Below, 14 films with (001) faces are listed together with their work function and density of states near the Fermi level, which were obtained from rev-vdW-DF2 calculations in CP2K. The structures used here had been relaxed beforehand with PBEsol.

| crystal | crystal structure | film | work function (eV) | DOS within 0.2 eV of the Fermi level (states/eV per atom) |
|---|---|---|---|---|
| WSi2(001) | I4/mmm | 3.9 Å | 4.63 | 1.090 |
| Ti4ZnAs4Se(001) | I4/mmm | 5.1 Å | 4.27 | 1.046 |
| TiSi(001) | Pnma | 7.4 Å | 4.23 | 1.028 |
| AlCo(001) | P2_13 | 13.6 Å | 4.69 | 1.015 |
| Ti2Si3Ge(001) | P2/c | 6.4 Å | 4.17 | 0.803 |
| Ti2N(001) | I4_1/amd | 6.6 Å | 3.70 | 0.668 |
| IrSn4(001) | Ccce | 12.6 Å | 4.37 | 0.592 |
| PtBi2(001) | Pa-3 | 10.1 Å | 4.24 | 0.419 |
| W2MoSi6(001) | Fmmm | 13.6 Å | 4.60 | 0.404 |
| InAu3BiSb(001) | P2_1/m | 8.8 Å | 4.58 | 0.397 |
| Ag(001) | fcc | 18.2 Å | 4.55 | 0.259 |
| HfTa2C3(001) | Cmcm | 9.0 Å | 3.70 | 0.217 |
| LiAlSi(001) | P4/nmm | 19.9 Å | 3.38 | 0.151 |
| YP(001) | rock salt | 16.8 Å | 4.48 | 0.092 |

Of all entries, WSi2(001) has the highest density of states near the Fermi level, at 1.090 states/eV per atom, while YP(001) has the lowest, at 0.092 states/eV per atom. The values show no evident connection between the work function and the density of states near the Fermi level.

The work function is nearly the same for WSi2(001) (4.63 eV) and InAu3BiSb(001) (4.58 eV), but the density of states near the Fermi level differs clearly: 1.090 states/eV per atom against 0.397 states/eV per atom. The mean density of states near the Fermi level is 0.886 states/eV per atom for the 4 crystals that contain titanium and 0.464 states/eV per atom for all others.